# Films that contain potassium: band gap and surface energy

The table below gives the band gap and surface energy of 10 films that contain potassium, as calculated with PBE in VASP 6.6.1.

```
crystal,crystal structure,film,band gap (eV),surface energy (J/m²)
KCO2(010),Pbam,16.6 Å,0.0,1.37
KLaAl8(010),C2/m,8.9 Å,0.0,0.80
K3PtO2(100),P4_2/mnm,9.4 Å,0.0,0.46
KAg3Se2(100),C2/m,15.1 Å,0.0,0.41
K2PdAs2(100),Cmcm,9.9 Å,0.0,0.34
KNaAu2(110),P4/mmm,8.0 Å,0.0,0.21
RbKLa2Te4(010),C2/m,4.7 Å,2.4,0.34
KInS2(11-20),R-3m,3.9 Å,2.6,0.12
CsKBr2(11-20),R-3m,9.9 Å,3.8,0.17
RbKGeF6(11-20),P3m1,5.9 Å,5.5,0.28
```

The band gap generally decreases as the surface energy increases. Where the surface energy is higher, the band gap is for the most part smaller. An exception is found in RbKLa2Te4(010) and KNaAu2(110). The surface energy of RbKLa2Te4(010) is higher (0.34 J/m² against 0.21 J/m²), but its band gap, at 2.4 eV, is larger than that of KNaAu2(110), at 0.0 eV. An additional case of this kind is given by RbKGeF6(11-20) and KInS2(11-20), for which the higher surface energy belongs to RbKGeF6(11-20) (0.28 J/m², compared with 0.12 J/m² for KInS2(11-20)), whereas the band gap of RbKGeF6(11-20) is larger (5.5 eV, compared with 2.6 eV). The values of surface energy lie between 0.12 J/m², found for KInS2(11-20), and 1.37 J/m², found for KCO2(010).